**Crystals that contain hafnium: calculated volume per atom, minimum direct gap and formation energy**

For 14 crystals that contain hafnium, we calculated the volume per atom, minimum direct gap and formation energy with r2SCAN, using GPAW, and the results are collected in the table below.

```
crystal     structure  volume per atom (Å³)  minimum direct gap (eV)  formation energy (eV/atom)
HfC            P6_3mc                  15.7                      1.2                       -0.59
Hf2Sn2TeS7         Cm                  24.8                      0.2                       -1.03
HfTiSe4        P2_1/m                  22.0                      0.6                       -1.28
Zr3HfSe8        P-43m                  23.9                      0.8                       -1.29
CaHfN2       I4_1/amd                  12.9                      0.5                       -1.69
HfSiGeO6           P2                  18.1                      5.2                       -2.66
Hf2TiSnO8       I-42m                  10.9                      2.7                       -3.09
HfTi2SiO8        Immm                  10.3                      2.3                       -3.21
NaLaHfTiO6      F-43m                  12.6                      2.9                       -3.34
HfTiO4           Pmmm                  11.6                      2.3                       -3.47
NaLaHf2O6       I-42m                  13.3                      4.6                       -3.50
Zr3HfO8         P-42m                  11.2                      4.9                       -3.75
HfO2         P4_2/nmc                  11.1                      5.3                       -3.75
HfO2           Pca2_1                  11.1                      5.2                       -3.78
```

The largest volume per atom in the table belongs to Hf2Sn2TeS7 (24.8 Å³), and the smallest belongs to HfTi2SiO8 (10.3 Å³). As a rule, though not without exceptions, a higher formation energy goes along with a larger volume per atom in this set. The trend does not hold for Hf2TiSnO8 and NaLaHf2O6. Although the formation energy of Hf2TiSnO8, -3.09 eV/atom, is higher than that of NaLaHf2O6, -3.50 eV/atom, its volume per atom is smaller, at 10.9 Å³ against 13.3 Å³. HfTi2SiO8 and Zr3HfO8 likewise do not follow the pattern: with a formation energy of -3.21 eV/atom, HfTi2SiO8 lies above Zr3HfO8 at -3.75 eV/atom, but the volume per atom of HfTi2SiO8, 10.3 Å³, is smaller than the 11.2 Å³ found for Zr3HfO8. Of the entries, 9 crystals contain oxygen, and their mean volume per atom is 12.2 Å³, whereas the remaining crystals average 19.9 Å³.